### The volume per atom and minimum direct gap of crystals of two elements

Here are the volume per atom and minimum direct gap I calculated for 10 crystals of two elements, using PBE as implemented in CP2K 2026.2.

| crystal | structure | volume per atom (Å³) | minimum direct gap (eV) |
|---|---|---|---|
| La2O3 | P6/mmm | 23.3 | 1.9 |
| ZrS2 | P2_1/c | 20.7 | 1.0 |
| GeC | wurtzite | 12.3 | 2.9 |
| RbF | rock salt | 23.9 | 5.5 |
| Si3N4 | I-43d | 9.8 | 4.2 |
| TeSe5 | C2 | 29.4 | 0.8 |
| Sc2O3 | R3m | 12.5 | 3.5 |
| Ta3N5 | Imm2 | 11.5 | 1.6 |
| BiF3 | Fm-3m | 12.3 | 3.8 |
| CrSi2 | P6_422 | 11.8 | 0.5 |

The largest volume per atom belongs to TeSe5 and the smallest volume per atom belongs to Si3N4, with values of 29.4 Å³ and 9.8 Å³. As far as this table goes, the minimum direct gap shows no clear dependence on the volume per atom. Keep in mind that PBE tends to give slightly larger volumes than measured, so the densities are slightly too low.